Table of surface energy, density of states near the Fermi level and work function for films that contain gallium

Here we look at 13 films that contain gallium. Their surface energy, density of states near the Fermi level and work function were calculated with PBEsol in VASP and are given in the table.

| crystal | crystal structure | film | surface energy (J/m²) | DOS within 0.2 eV of the Fermi level (states/eV per atom) | work function (eV) |
|---|---|---|---|---|---|
| MgGaN(100) | P4/nmm | 7.9 Å | 1.512 | 0.19 | 3.736 |
| AlGaBSb3(11-20) | P3m1 | 6.2 Å | 0.422 | 0.19 | 4.463 |
| Ga3Pt2(0001) | P-3m1 | 21.0 Å | 1.233 | 0.22 | 4.490 |
| GaAlP2(001) | Pmmn | 14.4 Å | 0.693 | 0.38 | 4.927 |
| GaIn2(001) | I4/mmm | 12.6 Å | 0.459 | 0.41 | 4.186 |
| Mg4GaBi(11-20) | R-3m | 7.0 Å | 0.693 | 0.50 | 3.891 |
| Al3Ga2(010) | Immm | 4.1 Å | 0.940 | 0.59 | 4.363 |
| Al4GaCo5(101) | P4/mmm | 11.1 Å | 2.928 | 0.61 | 4.107 |
| MnGaNi2(100) | I4/mmm | 5.6 Å | 2.090 | 0.68 | 4.511 |
| TiGa3(100) | I4/mmm | 7.5 Å | 1.698 | 0.73 | 4.439 |
| V2Ga5(100) | P4/mbm | 4.4 Å | 1.846 | 1.16 | 4.442 |
| GaCo3(0001) | P6_3/mmc | 8.1 Å | 1.930 | 1.26 | 4.933 |
| Zr2GaBi(010) | Amm2 | 3.9 Å | 1.547 | 1.31 | 4.044 |

As a rule of thumb for this table, the surface energy is higher in crystals whose density of states near the Fermi level is higher. Zr2GaBi(010) and Al4GaCo5(101) go against this. Although Zr2GaBi(010) has the higher density of states near the Fermi level of the two, 1.31 states/eV per atom against 0.61 states/eV per atom, its surface energy is lower, 1.547 J/m² against 2.928 J/m². A similar exception appears for GaIn2(001) and MgGaN(100). Here the density of states near the Fermi level of GaIn2(001) is higher, 0.41 states/eV per atom against 0.19 states/eV per atom for MgGaN(100), but the surface energy of GaIn2(001) is lower: 0.459 J/m² compared with 1.512 J/m².